For 7 films with (11-20) faces that contain selenium, the ionisation energy, surface energy, minimum direct gap and electron affinity listed in the table are results of calculations carried out with GPAW at the PBEsol level.

```
crystal            crystal structure   film  ionisation energy (eV)  surface energy (J/m²)  minimum direct gap (eV)  electron affinity (eV)
GeSnTeSe(11-20)                  R3m  6.3 Å                   4.541                    0.4                     0.55                   4.224
ZnHgSeS(11-20)                  P3m1  6.0 Å                   5.797                    0.2                     1.62                   4.175
ZnHgTeSe(11-20)                 P3m1  6.5 Å                   5.527                    0.2                     1.40                   4.124
Cd2HgTe2Se(11-20)               P3m1  6.8 Å                   5.235                    0.3                     1.18                   4.050
Sc2TeSeO(11-20)                  R3m  5.5 Å                   5.084                    0.6                     1.42                   3.753
MgZn2SeS2(11-20)                P3m1  3.9 Å                   6.124                    0.4                     2.78                   3.344
NaBiSeS(11-20)                   R3m  8.2 Å                   4.819                    0.4                     1.80                   3.193
```

On the whole, the minimum direct gap and the electron affinity move in opposite directions: where the minimum direct gap is larger, the electron affinity is usually smaller. One departure from the trend concerns ZnHgSeS(11-20) and Cd2HgTe2Se(11-20). Although the minimum direct gap of ZnHgSeS(11-20) is larger, at 1.62 eV compared with 1.18 eV, its electron affinity is larger, 4.175 eV against 4.050 eV.